Table of volume per atom, minimum direct gap and effective hole mass for crystals of space group C2

Calculated with r2SCAN in VASP 6.6.1, the volume per atom, minimum direct gap and effective hole mass of 17 crystals of space group C2 are collected in the table below. No calculation is involved in the mean atomic mass, which is taken from the formula.

```
crystal      volume per atom (Å³)  minimum direct gap (eV)  hole mass (mₑ)  mean atomic mass (u)
In5As3P2                   27.332                    0.452            0.09                    86
Zn2Sn2As3P                 24.581                    0.532            0.11                    78
Al2B3Sb5                   22.311                    1.540            0.18                    70
Ta3NbN4                    10.834                    0.931            0.18                    86
Zn2Ge2AsP3                 20.504                    1.509            0.21                    55
Al8Sb4As3P                 25.635                    1.526            0.28                    60
ScIn3Bi2N6                 13.949                    0.788            0.31                    74
Al5As2P3                   21.393                    2.231            0.33                    38
AlInHgTe2S2                29.769                    1.165            0.34                    95
YSc6GaN8                   11.680                    0.732            0.38                    34
Cd4P6ICl                   23.467                    1.851            0.53                    66
Sc3Ga2InN6                 11.028                    2.172            0.53                    39
ScAl2In3N6                 11.085                    2.534            0.60                    44
Hf3Ge3N8                   12.420                    2.224            0.97                    62
K2TaNbO6                   15.846                    4.272            1.72                    45
TiSiO4                     17.518                    4.147            2.15                    23
LuYSi2O7                   12.815                    5.358            2.55                    39
```

With 2.55 mₑ, LuYSi2O7 has the largest effective hole mass listed, while In5As3P2 has the smallest at 0.09 mₑ. The table shows a tendency for a larger effective hole mass to go along with a larger minimum direct gap. Compared with Al2B3Sb5, YSc6GaN8 has the larger effective hole mass (0.38 mₑ against 0.18 mₑ), yet its minimum direct gap, at 0.732 eV against 1.540 eV, is smaller. Another such case involves Cd4P6ICl and Al5As2P3. Although the effective hole mass of Cd4P6ICl (0.53 mₑ) is larger than that of Al5As2P3 (0.33 mₑ), the minimum direct gap of Cd4P6ICl is smaller, at 1.851 eV compared with 2.231 eV. Of the crystals in the table, 3 contain oxygen. Their mean effective hole mass is 2.14 mₑ, while the remaining ones average 0.36 mₑ.